Each row of the table is one of 6 crystals of space group P4/mmm that contain arsenic. The columns give the band gap, bulk modulus and mean nearest-neighbour distance. All entries were obtained with r2SCAN in GPAW 26.7.0.

```
crystal     band gap (eV)  bulk modulus (GPa)  mean nearest-neighbour distance (Å)
In2SbAs               0.0               63.16                               2.9378
LiAs                  0.0               56.51                               2.8268
In2AsP                0.0               78.55                               2.7876
CsZn4AsP2             0.5               42.33                               2.5946
SrCa2AsBr3            1.7               36.10                               3.0077
Sr2CaAsBr3            1.8               34.12                               3.0524
```

Where the band gap is larger, the bulk modulus is mostly lower.